## Computed change in volume per atom and distance to the site's neighbours of point defects in crystals that contain lithium

For 15 point defects in crystals that contain lithium, the change in volume per atom and distance to the site's neighbours were computed with Quantum ESPRESSO using LDA. The values are collected in the table below.

```
crystal      crystal structure                                                              defect  change in volume (%)  mean distance to neighbours (Å)
Li2MnO3                   C2/m                                          Cd-doped, cell of 36 atoms                 5.501                            2.172
Li2GaAu                  F-43m                                                              25% Pb                 5.852                            2.812
Li3Ti2Ni2O8               C2/m                                          Co-doped, cell of 30 atoms                −0.490                            1.889
Li3FeF6                  P-31m                                          Ni-doped, cell of 30 atoms                 3.103                            1.929
LiAg7                    Fm-3m                                                            14.3% In                 3.377                            2.842
Li2NbOsO6                   R3                                          Pd-doped, cell of 40 atoms                 1.438                            2.104
Li7TaO6                     R3                                                            7.14% Ni                 1.113                            2.090
LiHg3                 P6_3/mmc                                          Ag-doped, cell of 24 atoms                 0.424                            3.016
Li2ScTa                   Pmm2                                                              25% Zn                −4.003                            2.851
KLiMnO2                   C2/m                                          Fe-doped, cell of 30 atoms                −0.873                            1.975
LiAlO2                    R-3m                                          Cd-doped, cell of 64 atoms                 4.991                            2.268
Li4Mg3Cd                  R-3m                                                            16.7% Au                −5.021                            2.933
LiGaAu            half-Heusler                                                              25% Cu                −1.075                            2.544
LiTiS2                   P-3m1                                                              25% As                 3.699                            2.582
Li2ZnCdP2                  R3m  Al-doped, +2% biaxial strain in the (0001) plane, cell of 24 atoms                −0.064                            2.468
```

Ordering the crystals by change in volume per atom does not bring any clear order into their values of distance to the site's neighbours. The change in volume per atom ranges from −5.021 % for Li4Mg3Cd with 16.7% Au to 5.852 % for Li2GaAu with 25% Pb.